Listed below are 9 crystals of space group Cm with their bulk modulus, band gap and maximum zone-centre phonon frequency without LO shift. All values were calculated with PBEsol, using GPAW.

```
crystal      bulk modulus (GPa)  band gap (eV)  max. phonon at Γ, no LO shift (cm⁻¹)
Cd5HgTe3Se3               46.27            0.0                                181.24
Ge5Te4S                   44.87            0.4                                231.02
Ge4TeSeS2                 46.61            0.2                                235.73
GaIn3Sb2As2               51.90            0.0                                242.75
Cd4Te2SeS                 45.87            0.4                                259.13
In4SbAsP2                 55.23            0.0                                303.64
In6AsP5                   66.16            0.4                                334.13
SiGe3Sn2                  60.79            0.0                                368.84
Si3GeSnC3                149.68            0.0                                722.60
```

A higher bulk modulus tends to go with a higher maximum zone-centre phonon frequency without LO shift, though not in every case. Ge4TeSeS2 goes against this. Its bulk modulus is higher than that of Cd4Te2SeS (46.61 GPa against 45.87 GPa), yet its maximum zone-centre phonon frequency without LO shift is lower (235.73 cm⁻¹ against 259.13 cm⁻¹). Taking the 4 crystals that contain tellurium, the bulk modulus averages 45.91 GPa, against 76.75 GPa for the remainder. The bulk modulus ranges from 44.87 GPa for Ge5Te4S to 149.68 GPa for Si3GeSnC3.